**Effective hole mass, effective electron mass and band gap of crystals that contain oxygen**

We calculated the effective hole mass, effective electron mass and band gap of 8 crystals that contain oxygen with PBE, using FLEUR, and collected the results in the table. The structures used here come from an earlier relaxation with PBEsol, a different method. Unlike the other columns, the mean atomic mass comes from the chemical formula, not from the calculations.

| crystal | structure | mean atomic mass (u) | hole mass (mₑ) | electron mass (mₑ) | band gap (eV) |
|---|---|---|---|---|---|
| LaScAl2O6 | R32 | 33 | 1.0 | 2.076 | 3.777 |
| CaPbO2 | P-6m2 | 70 | 0.8 | 1.042 | 1.482 |
| Li2NbBiO6 | R-3 | 41 | 2.0 | 0.703 | 1.493 |
| SrTiO3 | cubic perovskite | 37 | 1.2 | 0.544 | 1.891 |
| SrSb2O6 | P-31m | 47 | 3.8 | 0.411 | 3.035 |
| MgSiO3 | R32 | 20 | 2.7 | 0.386 | 5.118 |
| ZnSiO3 | Pnma | 28 | 2.1 | 0.320 | 3.828 |
| HfSnO3 | cubic perovskite | 69 | 0.4 | 0.246 | 1.764 |

Compare the band gap and mean atomic mass columns: a larger band gap tends to go with a lower mean atomic mass. An exception is SrSb2O6: its band gap is larger than that of Li2NbBiO6 (3.035 eV against 1.493 eV), yet its mean atomic mass is higher (47 u against 41 u). MgSiO3 has the largest band gap, 5.118 eV, and CaPbO2 the smallest, 1.482 eV. With 1.482 eV and 1.493 eV, CaPbO2 and Li2NbBiO6 are close in band gap, yet their mean atomic mass is quite different, 70 u and 41 u.